## Calculated maximum gap near the Fermi level and distance to the site's neighbours for point defects in crystals that contain sulfur

Here we have 14 point defects in crystals that contain sulfur, and the table gives their maximum gap near the Fermi level and distance to the site's neighbours as we calculate them with PBE+D3(BJ) in VASP 6.6.1.

| crystal | crystal structure | defect | max. gap near the Fermi level (eV) | mean distance to neighbours (Å) |
|---|---|---|---|---|
| MgAl2Se2S2 | R-3m | 25% I, −2.4% biaxial strain in the (0001) plane | 1.17 | 2.82 |
| HfS2 | CdI2 type | 5.56% N, +3% biaxial strain in the (0001) plane | 1.11 | 2.05 |
| Bi2Sb2Se3S3 | Pm | 8.33% P | 0.92 | 2.67 |
| W2SeS3 | R3m | Sb-doped, cell of 24 atoms | 0.71 | 2.74 |
| WS2 | P6_3/mmc | Cl-doped, cell of 24 atoms | 0.63 | 2.52 |
| W3MoS8 | Pmm2 | Br-doped, cell of 24 atoms | 0.58 | 2.63 |
| W3MoSe5S3 | P3m1 | Cl-doped, cell of 36 atoms | 0.56 | 2.48 |
| Mo2TeSeS2 | P3m1 | Nb-doped, −3% biaxial strain in the (0001) plane, cell of 24 atoms | 0.45 | 2.40 |
| MoS2 | P6_3/mmc | I-doped, cell of 24 atoms | 0.43 | 2.78 |
| NbSeSBr2 | C2/m | As-doped, cell of 30 atoms | 0.42 | 2.35 |
| Al2SeS | P-6m2 | Fe-doped, cell of 32 atoms | 0.35 | 2.32 |
| Mo4TeS7 | Pm | 25% Re | 0.26 | 2.50 |
| HfSnSeS3 | P3m1 | As-doped, cell of 24 atoms | 0.24 | 2.73 |
| In4TeSe2S | P3m1 | Cl-doped, cell of 32 atoms | 0.23 | 2.75 |

Sorting by distance to the site's neighbours doesn't sort the crystals by maximum gap near the Fermi level in any clear way. The maximum gap near the Fermi level runs from 0.23 eV for Cl-doped In4TeSe2S up to 1.17 eV for MgAl2Se2S2 with 25% I.